Results for crystals of space group Pa-3: mean nearest-neighbour distance and density

Here we have 15 crystals of space group Pa-3. Their mean nearest-neighbour distance and density were computed with rVV10, using the unnamed plane-wave code. Unlike the other columns, the mean atomic mass needs no calculation, since the formula fixes it.

<table>
<tr><th>crystal</th><th>mean nearest-neighbour distance (Å)</th><th>density (g/cm³)</th><th>mean atomic mass (u)</th></tr>
<tr><td>PdS2</td><td>2.2292</td><td>5.20</td><td>56.85</td></tr>
<tr><td>PdSe2</td><td>2.5279</td><td>6.90</td><td>88.12</td></tr>
<tr><td>Te2C</td><td>1.9302</td><td>4.26</td><td>89.07</td></tr>
<tr><td>PdTe2</td><td>2.8008</td><td>7.74</td><td>120.54</td></tr>
<tr><td>ReTe2</td><td>2.7412</td><td>9.99</td><td>147.14</td></tr>
<tr><td>VTe2</td><td>2.8309</td><td>6.42</td><td>102.05</td></tr>
<tr><td>ZrTe2</td><td>2.9596</td><td>6.13</td><td>115.47</td></tr>
<tr><td>Se2C</td><td>1.7144</td><td>3.25</td><td>56.65</td></tr>
<tr><td>MoSe2</td><td>2.6275</td><td>6.55</td><td>84.63</td></tr>
<tr><td>MoTe2</td><td>2.8240</td><td>7.29</td><td>117.05</td></tr>
<tr><td>CS2</td><td>1.5638</td><td>1.65</td><td>25.38</td></tr>
<tr><td>GeSe2</td><td>2.5789</td><td>4.85</td><td>76.86</td></tr>
<tr><td>CO2</td><td>1.1717</td><td>1.75</td><td>14.67</td></tr>
<tr><td>HfS2</td><td>2.5888</td><td>6.36</td><td>80.87</td></tr>
<tr><td>WTe2</td><td>2.7827</td><td>9.40</td><td>146.35</td></tr>
</table>

There is a clear tendency in the table for a higher mean atomic mass to come with a larger mean nearest-neighbour distance. The tendency does not hold for ReTe2 compared with VTe2. Although the mean atomic mass of ReTe2 is higher, at 147.14 u against 102.05 u, its mean nearest-neighbour distance of 2.7412 Å is smaller than the 2.8309 Å of VTe2.

Look at PdS2 2.2292 Å, PdSe2 2.5279 Å, PdTe2 2.8008 Å: a single element moves down its group, and the mean nearest-neighbour distance goes up every time. Looking at the mean nearest-neighbour distance, ZrTe2 sits at the top with 2.9596 Å, while CO2 is at the bottom with 1.1717 Å.